## Distance to the site's neighbours, change in volume per atom and substitution energy for sulfur-doped crystals that contain arsenic

Covered here: 19 sulfur-doped crystals that contain arsenic, each with its distance to the site's neighbours, change in volume per atom and substitution energy as calculated by PET-OMat-S in UPET.

```
crystal       crystal structure                                                              defect  mean distance to neighbours (Å)  change in volume (%)  substitution energy (eV)
Ga3AsP2                    P3m1                                           S-doped, cell of 24 atoms                             2.50                   0.7                       0.1
Nb4AsP3                      Cc                                           S-doped, cell of 32 atoms                             2.57                  −0.2                      −0.2
Ga2AsP                     P3m1                                           S-doped, cell of 36 atoms                             2.51                   0.5                       0.0
Ga5InAs5P                  P3m1                                           S-doped, cell of 36 atoms                             2.53                   0.0                      −0.1
Ga6In2Sb3As5               P3m1                                           S-doped, cell of 48 atoms                             2.58                   0.3                      −0.1
Ga5InAs3P3                   Pm                                           S-doped, cell of 24 atoms                             2.56                   1.0                       0.0
Al3SbAs2                  I-4m2                                           S-doped, cell of 30 atoms                             2.48                  −2.6                      −1.1
GaIn3BiAs3                 Amm2                                           S-doped, cell of 32 atoms                             2.73                   0.5                      −0.2
Na2Re2AsP                  P4mm    S-doped, +3% biaxial strain in the (001) plane, cell of 24 atoms                             2.39                  −0.1                       0.3
AlGa5As6                     R3                                           S-doped, cell of 24 atoms                             2.51                   0.1                      −0.1
Mg4AsCl5                  P-62m                                           S-doped, cell of 30 atoms                             2.37                   1.5                       1.4
Al5Sb2As2P                   Cm                                           S-doped, cell of 30 atoms                             2.50                  −0.8                      −0.2
In4As3P                     R3m                                           S-doped, cell of 32 atoms                             2.71                   0.0                      −0.5
Ga2SbAs                   P-4m2                                           S-doped, cell of 32 atoms                             2.54                  −1.5                      −0.6
Al3InAs2P2                   Pm  S-doped, +2.4% biaxial strain in the (001) plane, cell of 32 atoms                             2.58                  −0.1                      −0.2
Ga3BAs4                   P-43m                                           S-doped, cell of 32 atoms                             2.06                  −0.2                       0.0
Al4GaAs5                    R3m                                           S-doped, cell of 30 atoms                             2.49                  −0.6                      −0.2
Al6AsP5                      Cm                                           S-doped, cell of 36 atoms                             2.46                  −0.3                      −0.3
CdGeAs2                   I-42d                                           S-doped, cell of 32 atoms                             2.61                   0.0                      −0.2
```

Sorting by change in volume per atom shows a tendency: the larger the change in volume per atom, the higher the substitution energy, with some departures. S-doped GaIn3BiAs3 and S-doped Ga3BAs4 run against this tendency: S-doped GaIn3BiAs3 has the larger change in volume per atom of the two (0.5 % against −0.2 %), yet its substitution energy is lower (−0.2 eV against 0.0 eV). Crystals that contain antimony, 4 in all, reach a mean change in volume per atom of −1.2 %. The remaining ones come to 0.2 %.

All defects are neutral. Their energies refer to atoms exchanged with the pure elements.